The values in the following table are the Young's modulus, Poisson's ratio and mean nearest-neighbour distance of 12 crystals that contain beryllium. I obtained them from PET-OMAD-S calculations carried out in UPET 0.3.1.

\begin{tabular}{lrrr}
\hline
crystal & Young's modulus (GPa) & Poisson's ratio & mean nearest-neighbour distance (Å) \\
\hline
Zn2BeSe3 (I-4m2) & 85.89 & 0.286 & 2.3428 \\
ZnBeGeSnP4 (I-4) & 114.63 & 0.254 & 2.2531 \\
Be3Cu (C2/m) & 193.40 & 0.249 & 2.2156 \\
Be2TeS (P-4m2) & 120.54 & 0.221 & 2.2197 \\
Be2TeSe (P-4m2) & 105.15 & 0.238 & 2.2987 \\
ZnBeSe2 (P-4m2) & 96.76 & 0.265 & 2.2937 \\
NaBeAgSnSe4 (I-4) & 35.50 & 0.372 & 2.3989 \\
LiBeAs (P4/nmm) & 87.48 & 0.229 & 2.4180 \\
HfBe5 (P6/mmm) & 240.54 & 0.160 & 2.2267 \\
Zn3Be2Te3Se2 (R3m) & 73.60 & 0.286 & 2.4035 \\
BeAlNi2 (Heusler) & 109.65 & 0.392 & 2.3771 \\
Mg3BeSeS3 (R3m) & 47.85 & 0.364 & 2.3296 \\
\hline
\end{tabular}

I see a general tendency for the mean nearest-neighbour distance to be smaller in crystals whose Young's modulus is higher. Compare LiBeAs and Mg3BeSeS3. Although the Young's modulus of LiBeAs (87.48 GPa) is higher than that of Mg3BeSeS3 (47.85 GPa), the mean nearest-neighbour distance of LiBeAs (2.4180 Å) is larger than that of Mg3BeSeS3 (2.3296 Å). Another case that does not fit is BeAlNi2 compared with ZnBeSe2. With 109.65 GPa against 96.76 GPa, BeAlNi2 has the higher Young's modulus, and still its mean nearest-neighbour distance of 2.3771 Å is larger than the 2.2937 Å I obtain for ZnBeSe2. Of the crystals listed, LiBeAs has the largest mean nearest-neighbour distance, 2.4180 Å, and Be3Cu the smallest, 2.2156 Å.